The data cover 14 crystals of space group C2. Their band gap and volume per atom were computed in VASP at the PBEsol level. The mean atomic mass follows directly from the formula of each crystal.

```json
[
  {"crystal": "Cu2HgSnTe4", "band gap (eV)": 0.00, "volume per atom (Å³)": 29.5, "mean atomic mass (u)": 120},
  {"crystal": "Zr2Hf3Ti2Si5", "band gap (eV)": 0.00, "volume per atom (Å³)": 17.2, "mean atomic mass (u)": 80},
  {"crystal": "Nb4As3P", "band gap (eV)": 0.00, "volume per atom (Å³)": 16.7, "mean atomic mass (u)": 78},
  {"crystal": "HfWSi2Ge2", "band gap (eV)": 0.00, "volume per atom (Å³)": 15.3, "mean atomic mass (u)": 94},
  {"crystal": "Ti4AlSi4Ge3", "band gap (eV)": 0.00, "volume per atom (Å³)": 14.7, "mean atomic mass (u)": 46},
  {"crystal": "AuPdSn4Bi4", "band gap (eV)": 0.00, "volume per atom (Å³)": 26.3, "mean atomic mass (u)": 161},
  {"crystal": "In8NiAg3", "band gap (eV)": 0.00, "volume per atom (Å³)": 20.8, "mean atomic mass (u)": 108},
  {"crystal": "Al3In2As5", "band gap (eV)": 0.95, "volume per atom (Å³)": 24.8, "mean atomic mass (u)": 69},
  {"crystal": "LiNb2AgN3F3", "band gap (eV)": 1.22, "volume per atom (Å³)": 12.8, "mean atomic mass (u)": 40},
  {"crystal": "YSc2Ga3N6", "band gap (eV)": 1.35, "volume per atom (Å³)": 10.9, "mean atomic mass (u)": 39},
  {"crystal": "MgZn5Al4N8", "band gap (eV)": 1.36, "volume per atom (Å³)": 12.6, "mean atomic mass (u)": 32},
  {"crystal": "Hf3Ge3N8", "band gap (eV)": 1.68, "volume per atom (Å³)": 12.3, "mean atomic mass (u)": 62},
  {"crystal": "Si2GePbO8", "band gap (eV)": 1.97, "volume per atom (Å³)": 15.2, "mean atomic mass (u)": 39},
  {"crystal": "CO2", "band gap (eV)": 7.49, "volume per atom (Å³)": 9.2, "mean atomic mass (u)": 15}
]
```

Cu2HgSnTe4 has the largest volume per atom, with 29.5 Å³. CO2 has the smallest, with 9.2 Å³. The mean atomic mass mostly rises with the volume per atom. Crystals with a larger volume per atom usually show a higher mean atomic mass.

Si2GePbO8 and Hf3Ge3N8 form an exception. The volume per atom of Si2GePbO8 is 15.2 Å³, against 12.3 Å³ for Hf3Ge3N8. The mean atomic mass of Si2GePbO8 is 39 u, which is lower than the 62 u of Hf3Ge3N8. A mean volume per atom of 12.2 Å³ holds for the 4 crystals that contain nitrogen. The remaining crystals give a mean of 19.0 Å³.